The table covers 8 crystals of space group F222. Their mean nearest-neighbour distance and density were obtained from calculations with r2SCAN in VASP 6.6.1. Unlike the other columns, the mean atomic mass does not come from the calculations but from the formula.

| crystal | mean atomic mass (u) | mean nearest-neighbour distance (Å) | density (g/cm³) |
|---|---|---|---|
| TiVSi4 | 35 | 2.4863 | 4.422 |
| TiNbSi4 | 42 | 2.5367 | 4.904 |
| ZrTiSi2Ge2 | 57 | 2.6371 | 5.821 |
| TiTaSi4 | 57 | 2.5349 | 6.641 |
| ZrSiGe | 64 | 2.6936 | 6.138 |
| AlGa2Sb2As | 81 | 2.7104 | 6.120 |
| TaNbGe4 | 94 | 2.6166 | 9.620 |
| AlIn2Sb2As | 96 | 2.8013 | 6.457 |

AlIn2Sb2As marks the upper end of the mean nearest-neighbour distance range with 2.8013 Å, and TiVSi4 the lower end with 2.4863 Å. Crystals with a higher mean atomic mass tend to have a larger mean nearest-neighbour distance as well. The trend does not hold for TaNbGe4 compared with ZrSiGe. With a mean atomic mass of 94 u against 64 u, TaNbGe4 still has the smaller mean nearest-neighbour distance, 2.6166 Å against 2.6936 Å. TiVSi4 2.4863 Å, TiNbSi4 2.5367 Å, TiTaSi4 2.5349 Å: with one element moving down its group, the mean nearest-neighbour distance goes up at some steps and down at others.